Each row of the table is one of 12 crystals of space group C2. The Debye temperature, longitudinal speed of sound, bulk modulus and density are given for each. The calculations used PET-MAD-S 1.6 and were run in UPET.

| crystal | elastic Debye temperature (K) | longitudinal speed of sound (km/s) | bulk modulus (GPa) | density (g/cm³) |
|---|---|---|---|---|
| Cd2Sn2AsP3 | 255 | 4.34 | 59.4 | 5.0 |
| Sc6GaInN8 | 740 | 8.47 | 197.7 | 5.2 |
| ZnCu3SiSn3P8 | 302 | 5.00 | 75.7 | 4.5 |
| Cd4GeSn3As8 | 228 | 3.96 | 55.3 | 5.6 |
| Nb3WSi2 | 466 | 6.03 | 179.6 | 9.1 |
| Si3Ge3P8 | 407 | 5.83 | 65.0 | 3.3 |
| Mg10TlPb | 246 | 4.02 | 40.1 | 3.9 |
| Cd2Pb2Sb3P | 163 | 3.13 | 41.2 | 6.4 |
| Mg2Ag4GeSnSe8 | 173 | 3.49 | 46.1 | 5.1 |
| Cd4Ge3SnAs8 | 250 | 4.16 | 59.1 | 5.5 |
| GeSn3F8 | 154 | 2.27 | 15.0 | 4.6 |
| Zn2Cu2SiSn3P8 | 334 | 5.18 | 73.2 | 4.4 |

Here the match is complete. The order by Debye temperature and the order by longitudinal speed of sound are the same, crystal for crystal. Compare two groups. Group one: the 7 crystals that contain tin, with a mean Debye temperature of 242 K. Group two: the rest, with 404 K.